## Computed values: basal-plane lattice thermal conductivity at 300 K and elastic constant C11 of crystals that contain arsenic

Calculations with PET-MAD-S 1.6 in UPET gave the basal-plane lattice thermal conductivity at 300 K and elastic constant C11 of 10 crystals that contain arsenic. These values are collected in the table.

```json
[
  {"crystal": "GaIn2SbAs2", "structure": "P3m1", "basal-plane lattice thermal conductivity at 300 K (W/(m K))": 10.87, "C11 (GPa)": 88.54},
  {"crystal": "Ga2InBi2As", "structure": "I-4m2", "basal-plane lattice thermal conductivity at 300 K (W/(m K))": 5.40, "C11 (GPa)": 75.89},
  {"crystal": "Al3Ga2As3P2", "structure": "R3m", "basal-plane lattice thermal conductivity at 300 K (W/(m K))": 42.13, "C11 (GPa)": 136.22},
  {"crystal": "RbSnAs", "structure": "P6_3mc", "basal-plane lattice thermal conductivity at 300 K (W/(m K))": 2.54, "C11 (GPa)": 45.81},
  {"crystal": "AlGa4As2P3", "structure": "R3m", "basal-plane lattice thermal conductivity at 300 K (W/(m K))": 33.65, "C11 (GPa)": 140.35},
  {"crystal": "Al2GaAs3", "structure": "I-4m2", "basal-plane lattice thermal conductivity at 300 K (W/(m K))": 44.59, "C11 (GPa)": 127.57},
  {"crystal": "CuGeAsTe", "structure": "R3m", "basal-plane lattice thermal conductivity at 300 K (W/(m K))": 12.90, "C11 (GPa)": 91.34},
  {"crystal": "Al2GaAsP2", "structure": "I-4m2", "basal-plane lattice thermal conductivity at 300 K (W/(m K))": 51.40, "C11 (GPa)": 143.87},
  {"crystal": "Al5As3P2", "structure": "R3m", "basal-plane lattice thermal conductivity at 300 K (W/(m K))": 64.98, "C11 (GPa)": 136.86},
  {"crystal": "Ga5SbAsP3", "structure": "R3m", "basal-plane lattice thermal conductivity at 300 K (W/(m K))": 25.28, "C11 (GPa)": 128.83}
]
```

In most pairs of crystals, the one with the higher basal-plane lattice thermal conductivity at 300 K also has the higher elastic constant C11. Check Al2GaAs3 and AlGa4As2P3 for yourself. Al2GaAs3 has the higher basal-plane lattice thermal conductivity at 300 K (44.59 W/(m K), against 33.65 W/(m K) for AlGa4As2P3), yet its elastic constant C11 (127.57 GPa) is lower than that of AlGa4As2P3 (140.35 GPa).